## Crystals of three elements: formation energy, mean nearest-neighbour distance and minimum direct gap

Here are the formation energy, mean nearest-neighbour distance and minimum direct gap of 15 crystals of three elements, as obtained from HSE06 calculations with the unnamed code. The calculations do not produce the mean atomic mass. It is taken from the formula.

```
crystal     structure  formation energy (eV/atom)  mean nearest-neighbour distance (Å)  mean atomic mass (u)  minimum direct gap (eV)
SrTa2O6         P-31m                     -3.1123                               2.0484                    61                     6.10
LuGaO3           R-3c                     -2.7164                               2.0016                    59                     5.60
ScGaO3         Pmn2_1                     -2.5917                               1.9452                    33                     4.78
BiVO4        I4_1/amd                     -1.9756                               1.8172                    54                     3.88
GaCuO2           R-3m                     -1.4299                               1.8884                    41                     3.80
ZnMoO4           P2/c                     -1.7936                               1.8372                    38                     3.77
Mg5SeS4          C2/m                     -1.5470                               2.5827                    33                     3.51
Ti3SnO8          Immm                     -2.7894                               1.9531                    33                     3.44
AlCuS2          I-42d                     -0.9905                               2.2804                    39                     3.15
In4AsP3          P3m1                     -0.3317                               2.5686                    78                     1.05
Zn2HgSe3   I2_12_12_1                     -0.5177                               2.5385                    95                     0.85
SnPb3S4          C2/m                     -0.5124                               2.9400                   109                     0.52
CdGeAs2         I-42d                     -0.1618                               2.4979                    84                     0.45
Sn2Pb3S5         R-3m                     -0.4795                               2.9457                   102                     0.32
Sn2Pb3Se5        R-3m                     -0.5199                               3.0473                   125                     0.28
```

The extremes of the mean nearest-neighbour distance are Sn2Pb3Se5 at 3.0473 Å and BiVO4 at 1.8172 Å. There is a tendency for the minimum direct gap to be smaller where the mean nearest-neighbour distance is larger. An exception to this is SrTa2O6 compared with ZnMoO4. Its mean nearest-neighbour distance is larger (2.0484 Å against 1.8372 Å), and still its minimum direct gap (6.10 eV) is larger than that of ZnMoO4 (3.77 eV).